**Crystals that contain oxygen: minimum direct gap, formation energy and density**

Calculated minimum direct gap, formation energy and density (method r2SCAN, code VASP) are tabulated for 9 crystals that contain oxygen.

| crystal | structure | minimum direct gap (eV) | formation energy (eV/atom) | density (g/cm³) |
|---|---|---|---|---|
| SiCO4 | Imm2 | 6.092 | -1.886 | 2.3 |
| SnSiO4 | I-4 | 4.183 | -2.236 | 3.3 |
| SrCaSn2O6 | Fm-3m | 2.355 | -2.420 | 5.8 |
| Si3SnO8 | P-4m2 | 4.337 | -2.581 | 2.4 |
| NbVO5 | Cc | 2.479 | -2.701 | 4.7 |
| Na2TaNbO6 | Fm-3m | 2.373 | -2.835 | 5.6 |
| Sr2TaInO6 | C2/m | 4.622 | -3.002 | 7.0 |
| Y2WO6 | Cmce | 0.874 | -3.205 | 6.5 |
| Hf3Ti2O10 | I4/mmm | 1.849 | -3.516 | 8.7 |

The highest density belongs to Hf3Ti2O10 and the lowest density to SiCO4. A higher density mostly goes with a lower formation energy. Compare SrCaSn2O6 and NbVO5: density 5.8 g/cm³ and 4.7 g/cm³, formation energy -2.420 eV/atom and -2.701 eV/atom. Despite the higher density, SrCaSn2O6 has the higher formation energy. Averaged over the 3 crystals that contain silicon, the density is 2.7 g/cm³, against 6.4 g/cm³ for the rest.